Values of density and volume per atom are given for 8 crystals of three elements. They were obtained from PBE calculations run in VASP. Mean atomic masses are derived from the formulas, not from the calculations.

```
crystal,density (g/cm³),volume per atom (Å³),mean atomic mass (u)
Be4AlCu (F-43m),3.644,9.61,21.10
NbRuO4 (P2_1/c),6.889,10.36,43.00
ZrHfN2 (Cm),10.386,11.90,74.43
CdHgO2 (P4/mmm),9.964,14.37,86.25
WMoO5 (I4mm),4.739,18.01,51.40
Ta6AuSb (Pm-3),15.896,18.34,175.55
In8SbP7 (Cm),4.730,27.58,78.57
AlIn5As6 (P3m1),5.089,28.57,87.55
```

Of the crystals listed, AlIn5As6 has the largest volume per atom (28.57 Å³) and Be4AlCu the smallest (9.61 Å³). A larger volume per atom mostly goes with a higher mean atomic mass in these crystals.

An exception is WMoO5: its volume per atom is larger than that of ZrHfN2 (18.01 Å³ against 11.90 Å³), yet its mean atomic mass is lower (51.40 u against 74.43 u). Similar volume per atom does not imply similar mean atomic mass: WMoO5 and Ta6AuSb have values of volume per atom of 18.01 Å³ and 18.34 Å³, yet values of mean atomic mass of 51.40 u and 175.55 u.

As a rule, PBE slightly overestimates volumes and so slightly underestimates densities.